**Volume per atom, Young's modulus, Debye temperature and Drude plasma energy across crystals that contain tungsten**

For 15 crystals that contain tungsten, the table gives the volume per atom, Young's modulus, Debye temperature and Drude plasma energy as calculated with PBEsol in the unnamed plane-wave code.

```
crystal           volume per atom (Å³)  Young's modulus (GPa)  elastic Debye temperature (K)  Drude plasma energy (eV)
WMoGe (R3m)                       15.6                  132.8                            263                       3.8
TaVW2 (P4/mmm)                    15.4                  225.3                            305                       7.8
NbW4 (R-3m)                       16.0                  353.2                            371                       7.2
TaWMo2 (F-43m)                    15.9                  314.7                            381                       7.1
TaWMoAs3 (P3m1)                   16.2                  284.6                            406                       4.3
Ti2Ru3W (P4/mmm)                  14.2                  299.0                            436                       4.9
AlRh2W (P4/mmm)                   13.8                  375.6                            475                       5.3
AlWMoC (P3m1)                     12.9                  307.7                            484                       4.2
VWPC (R3m)                        11.8                  290.9                            494                       4.1
VWC (I-4m2)                       11.6                  354.8                            505                       3.9
AlWC2 (P-6m2)                     11.4                  266.9                            510                       6.1
Hf2WCN2 (P3m1)                    11.2                  453.6                            527                       3.9
Ta2WCN2 (Pm)                      11.1                  466.4                            528                       3.3
WSiGe (P4/nmm)                    14.1                  401.3                            530                       2.8
TaWCN (Pmm2)                      10.5                  662.0                            632                       1.9
```

The Drude plasma energy ranges from 1.9 eV for TaWCN to 7.8 eV for TaVW2. The Drude plasma energy mostly decreases as the Debye temperature increases: a higher Debye temperature usually comes with a lower Drude plasma energy. AlWC2 departs from this trend: its Debye temperature is higher than that of WMoGe (510 K against 263 K), yet its Drude plasma energy is higher (6.1 eV against 3.8 eV). For the 3 crystals that contain nitrogen, we find a mean Drude plasma energy of 3.0 eV. The remaining crystals average 5.1 eV.